The table below lists the mean nearest-neighbour distance and density of 9 crystals that contain titanium, all calculated with PBEsol in GPAW 26.7.0.

| crystal | mean nearest-neighbour distance (Å) | density (g/cm³) |
|---|---|---|
| Sr2ZrTiO6 (P4mm) | 2.1001 | 5.231 |
| TiCoRuSi6 (I4mm) | 2.3998 | 4.808 |
| TiTaAlW (P4mm) | 2.7410 | 11.290 |
| TiGa (CsCl type) | 2.7115 | 6.356 |
| TiTaZnPt (P4mm) | 2.7332 | 13.014 |
| Zr2TiMoSi8 (P2) | 2.5432 | 5.133 |
| Ti7C2N5 (C2/m) | 2.1028 | 5.360 |
| SrTiNiAs2 (I-4m2) | 2.6144 | 5.831 |
| Ti4CdP4S (I4/mmm) | 2.4061 | 4.145 |

- The mean nearest-neighbour distance ranges from 2.1001 Å for Sr2ZrTiO6 up to 2.7410 Å for TiTaAlW.
- There is a rough trend that the mean nearest-neighbour distance is larger where the density is higher.
- Sr2ZrTiO6 and Ti4CdP4S go the other way. Although the density of Sr2ZrTiO6 (5.231 g/cm³) is higher than that of Ti4CdP4S (4.145 g/cm³), the mean nearest-neighbour distance of Sr2ZrTiO6 (2.1001 Å) is smaller than that of Ti4CdP4S (2.4061 Å).
- Ti7C2N5 and Zr2TiMoSi8 also go against the trend: the density of Ti7C2N5 is higher (5.360 g/cm³ against 5.133 g/cm³), yet its mean nearest-neighbour distance is smaller (2.1028 Å against 2.5432 Å).